**Notes on density, lattice parameter b and lattice parameter a in crystals of space group P1 that contain oxygen**

Table of density, lattice parameter b and lattice parameter a, calculated with SevenNet-0+D3(BJ) in SevenNet, covering 12 crystals of space group P1 that contain oxygen. Unlike the other columns, the mean atomic mass follows from the formula alone.

```
crystal      density (g/cm³)  mean atomic mass (u)   b (Å)  a (Å)
Bi3As5O12               6.09                    60  5.3931  4.446
Sb3As5O12               4.77                    47  5.4835  4.463
CdSiGeSnO7              5.27                    40  5.5309  4.777
YScSiGeO7               4.10                    32  5.5114  4.798
Li4Si3GeO10             2.72                    19  5.8471  4.834
ScInSiGeO7              4.53                    34  5.4801  4.839
Si3GeN4O2               3.30                    24  5.2875  4.925
Li4SiGe3O10             3.24                    24  5.9163  4.934
Ti2Si3SnO12             2.94                    27  5.7661  5.200
ZnBe2Cd3O6              5.97                    43  5.6488  5.633
Ta5NbO15                7.49                    59  7.1953  7.018
TaNb5O15                5.29                    42  7.2417  7.072
```

On the whole, crystals with a larger lattice parameter a also have a larger lattice parameter b, though not without exception. The trend fails for Si3GeN4O2 and CdSiGeSnO7. Although the lattice parameter a of Si3GeN4O2 is larger (4.925 Å, against 4.777 Å), its lattice parameter b is smaller, at 5.2875 Å against 5.5309 Å.

ScInSiGeO7 and YScSiGeO7 likewise break the pattern. Although the lattice parameter a of ScInSiGeO7 is larger (4.839 Å against 4.798 Å), its lattice parameter b is smaller (5.4801 Å against 5.5114 Å). Mean lattice parameter a: 4.901 Å for the 7 crystals that contain silicon, 5.726 Å for the rest. The largest lattice parameter a in the table is that of TaNb5O15 (7.072 Å), the smallest that of Bi3As5O12 (4.446 Å).